The table below lists the gap between filled and empty levels and change in volume per atom of 12 germanium-doped crystals, all calculated with PBEsol in VASP.

```
crystal,crystal structure,defect,gap between filled and empty levels (eV),change in volume (%)
AlBSb2,P-4m2,"Ge-doped, cell of 32 atoms",0.0,3.24
Si5SnN8,Pm,"Ge-doped, cell of 28 atoms",2.8,1.60
ZnAg2SiO4,Pc,"Ge-doped, cell of 32 atoms",0.3,1.53
ZnSiN2,R3m,"Ge-doped, cell of 28 atoms",0.4,1.37
Mg2SiSnN4,C2,"Ge-doped, cell of 32 atoms",2.1,1.28
Hf3Si3N8,C2,"Ge-doped, cell of 28 atoms",1.7,1.26
BAsO4,I-4,"Ge-doped, cell of 30 atoms",0.0,1.10
GaN,zinc blende,"Ge-doped, cell of 32 atoms",0.0,1.02
Na3AsSe3,R3c,"Ge-doped, cell of 28 atoms",0.2,0.44
Al4Sb3P,Pmm2,"Ge-doped, +2% biaxial strain in the (001) plane, cell of 32 atoms",0.0,0.37
SiO2,P2_12_12_1,"Ge-doped, cell of 24 atoms",5.1,0.29
InCuSe2,I-42d,"Ge-doped, cell of 32 atoms",0.0,-0.50
```

Gap between filled and empty levels and change in volume per atom don't follow each other in any obvious way here. The 6 crystals that contain silicon have a mean gap between filled and empty levels of 2.1 eV, the others one of 0.0 eV.